This table covers 9 point defects in crystals that contain silicon. For each one it gives the change in volume per atom and distance to the site's neighbours. We calculated these with PET-MAD-S 1.6, using UPET 0.3.1.

```
crystal,crystal structure,defect,change in volume (%),mean distance to neighbours (Å)
SiSn,P-6m2,25% Pb,2.655,2.731
SiGe2Sn,P-4m2,25% Ga,0.783,2.456
PtSi,Pnma,25% Al,0.563,2.632
NiSi,Pmmn,"6.25% Zn, +0.75% biaxial strain in the (001) plane",0.439,2.546
ThSi2,I4_1/amd,10% La,0.370,3.177
SiGe7,R3m,"P-doped, cell of 32 atoms",0.257,2.451
SiGe,Iba2,"Al-doped, cell of 32 atoms",0.205,2.473
Si11Sn,Cm,"As-doped, cell of 36 atoms",0.136,2.514
ZrTiSi4,F222,16.7% Hf,-0.279,2.746
```

Of all the crystals, ThSi2 with 10% La has the largest distance to the site's neighbours (3.177 Å). P-doped SiGe7 has the smallest distance to the site's neighbours (2.451 Å). We see no clear link between the change in volume per atom and the distance to the site's neighbours here. Taking only the 3 crystals that contain germanium, the mean distance to the site's neighbours is 2.460 Å. Taking all the others, it is 2.724 Å.